# Computed minimum direct gap, electron affinity and surface energy for films with (110) faces

The following table holds minimum direct gap, electron affinity and surface energy of 17 films with (110) faces, as computed with PBE in VASP 6.6.1.

| crystal | crystal structure | film | minimum direct gap (eV) | electron affinity (eV) | surface energy (J/m²) |
|---|---|---|---|---|---|
| CaSeO3(110) | Pnma | 7.8 Å | 4.15 | 1.99 | 0.408 |
| HfTiO4(110) | I4_1/amd | 4.8 Å | 3.09 | 4.47 | 0.881 |
| SnSiO4(110) | C222_1 | 5.3 Å | 2.79 | 5.60 | 0.388 |
| MgZnO2(110) | P4/mmm | 6.4 Å | 2.43 | 3.46 | 0.720 |
| LiGaTe2(110) | I-42d | 9.1 Å | 1.92 | 3.78 | 0.276 |
| LiBiI4(110) | Imma | 9.4 Å | 1.85 | 4.38 | 0.092 |
| MgCdO2(110) | P4/mmm | 9.2 Å | 1.80 | 3.87 | 0.453 |
| ZnTe(110) | zinc blende | 6.6 Å | 1.77 | 3.56 | 0.261 |
| AgPS3(110) | C2/m | 22.6 Å | 1.53 | 4.28 | 0.045 |
| BAs(110) | zinc blende | 20.4 Å | 1.53 | 4.75 | 1.464 |
| InSb(110) | zinc blende | 4.7 Å | 1.32 | 3.77 | 0.292 |
| SnS(110) | Pnma | 7.6 Å | 1.10 | 4.05 | 0.289 |
| Ga2SbP(110) | Pmn2_1 | 10.7 Å | 0.94 | 3.94 | 0.369 |
| TiSnSe4(110) | Imma | 10.6 Å | 0.49 | 5.34 | 0.169 |
| LiCdAs(110) | half-Heusler | 11.2 Å | 0.39 | 3.84 | 0.473 |
| PbSe(110) | rock salt | 19.8 Å | 0.30 | 4.18 | 0.354 |
| Na3Sb(110) | Fm-3m | 10.7 Å | 0.21 | 3.04 | 0.335 |

The minimum direct gap does not follow the surface energy in any clear way here. Averaged over the 5 crystals that contain oxygen, the minimum direct gap is 2.85 eV, against 1.11 eV for the rest.